We calculated the maximum zone-centre phonon frequency without LO shift, lattice parameter a and elastic constant C12 of 17 crystals of space group I4mm that contain ruthenium with PET-OMat-S, using UPET, and the results are collected in the table.

| crystal | max. phonon at Γ, no LO shift (cm⁻¹) | a (Å) | C12 (GPa) |
|---|---|---|---|
| Al3NiRu | 418.31 | 3.079 | 127.14 |
| NiRuSi3 | 416.70 | 3.157 | 222.21 |
| Al3RuW | 398.98 | 3.094 | 194.65 |
| CoNiRuSi6 | 360.74 | 3.809 | 105.44 |
| CoPtRuSi6 | 359.63 | 3.865 | 103.91 |
| CoPdRuSi6 | 352.89 | 3.820 | 102.90 |
| CoIrRuSi6 | 342.90 | 3.840 | 112.64 |
| AlRhRu | 340.87 | 2.872 | 119.53 |
| Al6CuRuMo | 335.57 | 4.033 | 101.22 |
| AlCuRu | 294.59 | 3.021 | 151.52 |
| Fe2NiRu2 | 261.68 | 2.641 | 32.04 |
| NiCu3Ru | 258.09 | 2.543 | 136.57 |
| NiCuRu | 253.54 | 2.598 | 140.80 |
| CoNiRu | 252.67 | 2.584 | 74.44 |
| NiRhRu | 252.30 | 2.670 | 114.94 |
| CoRhRu | 251.72 | 2.662 | 54.30 |
| Co3NiRu | 238.37 | 2.931 | 215.11 |

The maximum zone-centre phonon frequency without LO shift and the elastic constant C12 do not appear to be connected in any evident way here. No crystal in the table exceeds NiRuSi3 in elastic constant C12, which reaches 222.21 GPa there, and none falls below Fe2NiRu2, at 32.04 GPa. With one element exchanged for its heavier group partner each time, the elastic constant C12 changes without a consistent direction: CoNiRuSi6 105.44 GPa, CoPdRuSi6 102.90 GPa, CoPtRuSi6 103.91 GPa. A close match in maximum zone-centre phonon frequency without LO shift does not guarantee one in elastic constant C12. NiCuRu and CoRhRu, at 253.54 cm⁻¹ and 251.72 cm⁻¹, have elastic constants C12 of 140.80 GPa and 54.30 GPa. It should be said that such calculations cannot tell us whether each of these crystals can actually be made. Some are known only on paper.